For 9 crystals of two elements, the band gap and effective hole mass were calculated with PBE, using FLEUR, and are summarised in the table. Structures relaxed previously with PBEsol were used for these calculations. Mean atomic masses are given for reference and were obtained from the formulae, not from the calculations.

| crystal | structure | mean atomic mass (u) | band gap (eV) | hole mass (mₑ) |
|---|---|---|---|---|
| NaCl | rock salt | 29.2 | 5.2 | 1.29 |
| ZrO2 | rutile | 41.1 | 3.7 | 1.83 |
| Li2Se | antifluorite | 31.0 | 3.0 | 0.57 |
| AlAs | zinc blende | 51.0 | 1.5 | 0.24 |
| ZnTe | zinc blende | 96.5 | 1.3 | 0.19 |
| SrH2 | fluorite | 29.9 | 0.8 | 0.34 |
| Si3Ge | Pmn2_1 | 39.2 | 0.5 | 0.19 |
| Si7Ge | Pmm2 | 33.7 | 0.5 | 0.21 |
| Si2Ge | Imma | 42.9 | 0.5 | 0.17 |

The largest effective hole mass in the table is found for ZrO2 (1.83 mₑ), the smallest for Si2Ge (0.17 mₑ). A larger effective hole mass mostly goes with a larger band gap. One departure from this is found for Si7Ge compared with ZnTe. The effective hole mass is larger for Si7Ge (0.21 mₑ against 0.19 mₑ), but the band gap is smaller (0.5 eV against 1.3 eV). Averaged over the 3 crystals that contain germanium, the effective hole mass is 0.19 mₑ. For the remaining crystals the average is 0.74 mₑ.